## Computed maximum atomic spin moments of crystals that contain copper

In FLEUR MaX-R8.1, we ran PBE calculations on 11 crystals that contain copper. The table holds the resulting maximum atomic spin moments. Unlike the other columns, the mean atomic mass comes straight from the formula and not from the calculations.

```
crystal	mean atomic mass (u)	max. spin moment of an atom (μB)
VAlCoCu (P4mm)	50.1	0.43
TiCu (Pmma)	55.7	0.21
NiCu (P-3m1)	61.1	0.50
CoCu (C2/m)	61.2	1.64
Co2Cu3 (R-3m)	61.7	1.66
Mn2CoCuGe2 (P-6m2)	62.9	2.85
Co2NiCu4Pt (P4mm)	78.2	1.75
CoCu6Pt (P4/mmm)	79.4	1.54
CoCu2Pt (P4mm)	95.3	1.80
Mn2ZnIn8Cu (P422)	96.4	3.23
CoCuAgIr (P3m1)	105.6	1.87
```

The largest maximum atomic spin moment in the table belongs to Mn2ZnIn8Cu and the smallest maximum atomic spin moment to TiCu. If you compare the mean atomic mass and the maximum atomic spin moment column, you will see that a higher mean atomic mass mostly goes with a larger maximum atomic spin moment. CoCu6Pt and Co2Cu3 go against this tendency. The mean atomic mass is 79.4 u for CoCu6Pt and 61.7 u for Co2Cu3, so it is higher for CoCu6Pt, but the maximum atomic spin moment of CoCu6Pt is smaller: 1.54 μB compared with 1.66 μB. Comparing CoCu2Pt with Mn2CoCuGe2 gives another case of this kind. Of the two, CoCu2Pt has the higher mean atomic mass (95.3 u, compared with 62.9 u), yet its maximum atomic spin moment (1.80 μB) is smaller than that of Mn2CoCuGe2 (2.85 μB). Compare CoCu2Pt and Mn2ZnIn8Cu. Their mean atomic mass is almost equal, at 95.3 u and 96.4 u, while the maximum atomic spin moment is 1.80 μB for CoCu2Pt and 3.23 μB for Mn2ZnIn8Cu. These calculations cannot decide whether each crystal can be made in practice, and a few of them exist only on paper.